Minimum direct gaps of crystals of space group R3

This table covers 6 crystals of space group R3. Listed are minimum direct gaps, calculated at the PBE+D3 level with CP2K. The calculations used structures previously relaxed with PBE. The mean atomic mass is not a calculated result. It follows from the formula.

| crystal | minimum direct gap (eV) | mean atomic mass (u) |
|---|---|---|
| Ge3Sn3N8 | 0.579 | 49 |
| LuAl3O6 | 4.908 | 35 |
| AlGa5N6 | 2.086 | 38 |
| Zn2CdS3 | 1.539 | 57 |
| MgCdSn2O6 | 1.641 | 47 |
| Al3GaO6 | 4.566 | 25 |

- In most pairs of crystals, the one with the larger minimum direct gap has the lower mean atomic mass.
- An exception: LuAl3O6 has a minimum direct gap of 4.908 eV against 4.566 eV for Al3GaO6, so the larger value, but a mean atomic mass of 35 u against 25 u, which is higher.
- The 3 entries that contain aluminium have an average minimum direct gap of 3.853 eV, compared with 1.253 eV for all other entries.
- LuAl3O6 has the largest minimum direct gap, 4.908 eV, and Ge3Sn3N8 the smallest, 0.579 eV.